## Crystals that contain caesium: mean nearest-neighbour distance and elastic constant C12

This report covers 14 crystals that contain caesium. Their mean nearest-neighbour distance and elastic constant C12 were obtained from PET-OMat-S calculations carried out with UPET.

| crystal | structure | mean nearest-neighbour distance (Å) | C12 (GPa) |
|---|---|---|---|
| Cs2NaCoF6 | Fm-3m | 2.2056 | 30 |
| Cs4AgRhC4 | P-3m1 | 2.2671 | 19 |
| CsZn4AsN2 | P4/mmm | 2.3447 | 25 |
| CsBe4P3 | P4/mmm | 2.3684 | 9 |
| CsMnF3 | cubic perovskite | 2.3805 | 40 |
| CsLu2AsC | P4mm | 2.6764 | 41 |
| CsLiBr2 | P4/nmm | 2.8715 | 20 |
| CsHf2P2 | I4/mmm | 2.8719 | 57 |
| Cs2KLiCl4 | P4mm | 2.8813 | 14 |
| Cs2HgPbBr6 | P4/mmm | 3.0932 | 8 |
| CsNaAu2 | P4/mmm | 3.2051 | 11 |
| CsSnI2Cl | P4/mmm | 3.2306 | 6 |
| Cs4PBr | R-3m | 3.5633 | 6 |
| CsRbAu2 | P4/mmm | 3.6767 | 6 |

A smaller mean nearest-neighbour distance is usually found in the crystals with a higher elastic constant C12, although not in every case. The tendency does not hold for CsHf2P2 and Cs4AgRhC4. The elastic constant C12 of CsHf2P2 is higher, 57 GPa compared with 19 GPa, but its mean nearest-neighbour distance, 2.8719 Å, is larger than that of Cs4AgRhC4, 2.2671 Å.